Films with (001) faces: calculated work function and density of states near the Fermi level

Using Quantum ESPRESSO with LDA, I obtained work function and density of states near the Fermi level for 11 films with (001) faces. These are listed in the table. All structures used here had first been relaxed with PBEsol.

```
crystal       crystal structure                     film  work function (eV)  DOS within 0.2 eV of the Fermi level (states/eV per atom)
Al2Cu(001)                    –  12 Å, Cu at the surface               4.470                                                       0.37
AlMoSi(001)                   –   8 Å, Al at the surface               3.510                                                       0.74
TiSiGe(001)                C2/c                   10.8 Å               4.180                                                       0.64
Al2Ni(001)                    –  12 Å, Ni at the surface               4.795                                                       0.57
ScN(001)              rock salt                   17.9 Å               3.894                                                       0.02
HfN(001)              rock salt                    6.7 Å               2.672                                                       0.32
ZrHfNi2(001)                  –   8 Å, Zr at the surface               4.193                                                       0.85
AlAu2(001)               I4/mmm                   13.1 Å               5.194                                                       0.27
NiSi(001)                  Pmmn                   18.7 Å               4.750                                                       0.36
ZrHfC2(001)                   –   9 Å, Hf at the surface               4.412                                                       0.16
VNi2(001)                     –   8 Å, Ni at the surface               5.237                                                       1.41
```

I see no clear relation between the work function and the density of states near the Fermi level in this table. I obtain almost equal work functions for AlAu2(001) and VNi2(001), 5.194 eV and 5.237 eV, yet a density of states near the Fermi level of 0.27 states/eV per atom for AlAu2(001) and 1.41 states/eV per atom for VNi2(001).